**Calculated Fermi velocity and density of states near the Fermi level for crystals that contain germanium**

The table below lists the Fermi velocity and density of states near the Fermi level of 13 crystals that contain germanium, which I calculated with LDA in GPAW 26.7.0. The geometries come from an earlier relaxation with PBEsol. The column with the mean atomic mass comes from the formula alone.

```
crystal             mean atomic mass (u)  mean Fermi velocity (×10⁵ m/s)  DOS within 0.2 eV of the Fermi level (states/eV per atom)
Si2GeC (P3m1)                      35.20                             5.4                                                       0.25
Ti2SiGe (C2/m)                     49.11                             3.6                                                       0.51
SnGeSiC (Pmm2)                     57.86                             8.0                                                       0.30
Mn3Ge (Cu3Au type)                 59.36                             1.9                                                       1.16
VCo2Ge (Heusler)                   60.36                             1.6                                                       1.40
CrGe (zinc blende)                 62.31                             1.6                                                       0.55
CoGe2 (I4/mmm)                     68.06                             4.9                                                       0.58
NiRuGe2 (Heusler)                  76.26                             3.7                                                       0.90
Pd2SiGe (C222)                     78.39                             5.5                                                       0.38
GeSn2C (Pmm2)                      80.52                             7.1                                                       0.32
SiGeSn2 (Fmm2)                     84.53                             9.3                                                       0.37
GeSn2Pb (P3m1)                    129.31                             4.1                                                       0.21
GeSnPb2 (R3m)                     151.44                             6.8                                                       0.21
```

Crystals that contain tin (5 of them) average 7.1 ×10⁵ m/s in Fermi velocity, while the remaining ones average 3.5 ×10⁵ m/s. Crystals with a higher density of states near the Fermi level tend to have a lower Fermi velocity, though not in every case. Not every crystal fits. Compared with GeSn2Pb, SiGeSn2 has a higher density of states near the Fermi level (0.37 states/eV per atom versus 0.21 states/eV per atom) but a higher Fermi velocity (9.3 ×10⁵ m/s versus 4.1 ×10⁵ m/s).